This table contains calculated density of states near the Fermi level and volume per atom for 7 crystals that contain gallium. Method: r2SCAN. Program: the unnamed code. Unlike the other quantities, the mean atomic mass requires no calculation beyond the formula.

| crystal | DOS within 0.2 eV of the Fermi level (states/eV per atom) | volume per atom (Å³) | mean atomic mass (u) |
|---|---|---|---|
| GaSe (zinc blende) | 0.75 | 28.442 | 74 |
| GaCu2 (I4/mmm) | 0.24 | 12.513 | 66 |
| Ga3Bi2P (Imm2) | 0.03 | 27.522 | 110 |
| Be3Ga (P-6m2) | 0.19 | 11.067 | 24 |
| GaIn3P4 (I-43m) | 0.30 | 20.022 | 67 |
| AlGa3As2N2 (Cmm2) | 0.10 | 16.239 | 52 |
| GaInSe3 (R32) | 0.12 | 23.679 | 84 |

Between density of states near the Fermi level and mean atomic mass there is no evident correlation here. Ga3Bi2P has the lowest density of states near the Fermi level in the table, at 0.03 states/eV per atom. The highest density of states near the Fermi level, 0.75 states/eV per atom, is found for GaSe.